For 6 crystals of space group I-4m2 that contain germanium I computed the transverse speeds of sound using PBEsol as implemented in GPAW 26.7.0. The values are collected below. Mean atomic masses follow from the formulas and are given here only for comparison.

```
crystal,transverse speed of sound (km/s),mean atomic mass (u)
ZrGeO4,3.33,38.0
Si2Ge3Sn,3.16,65.5
Si4GeSn,3.67,50.6
SiGe,3.77,50.4
Si2Ge,4.13,42.9
Si3GeSn2,3.12,65.7
```

As a rule, a higher transverse speed of sound goes with a lower mean atomic mass in this table. An exception I find is SiGe, whose transverse speed of sound (3.77 km/s) is higher than that of ZrGeO4 (3.33 km/s) while its mean atomic mass (50.4 u) is higher than that of ZrGeO4 (38.0 u). The 3 crystals that contain tin have a mean transverse speed of sound of 3.32 km/s, the others one of 3.74 km/s. The transverse speed of sound ranges from 3.12 km/s for Si3GeSn2 to 4.13 km/s for Si2Ge.